This entry gives net spin moments per atom for 9 crystals that contain tungsten. The values come from SCAN calculations in VASP. Relaxation of the structures was done earlier, with PBEsol. The mean atomic mass is not a calculated result. It follows from the formula.

```
crystal    structure  net moment per atom (μB)  mean atomic mass (u)
Li2NiW2O8        P-1                      0.15                  43.7
Sr2NiWO6       Fm-3m                      0.20                  51.4
Sr2NiWO6      P4/mbm                      0.16                  51.4
Sr2NiWO6        I4/m                      0.20                  51.4
HfTiWMoO8         Pm                      0.25                  52.8
NbCrWN3          R32                      0.31                  61.8
CrWMoN3          R32                      0.43                  62.3
Mn3W2Si     P6_3/mmc                      0.81                  93.4
MnW             Cmm2                      0.78                 119.4
```

Mean atomic mass and net spin moment per atom tend to rise together. Where the mean atomic mass is higher, the net spin moment per atom is mostly larger. An example that breaks the trend is MnW, whose mean atomic mass of 119.4 u is higher than the 93.4 u of Mn3W2Si, but whose net spin moment per atom of 0.78 μB is smaller than the 0.81 μB of Mn3W2Si. Crystals that contain oxygen number 5. On average their net spin moment per atom is 0.19 μB. For the remaining crystals it is 0.58 μB.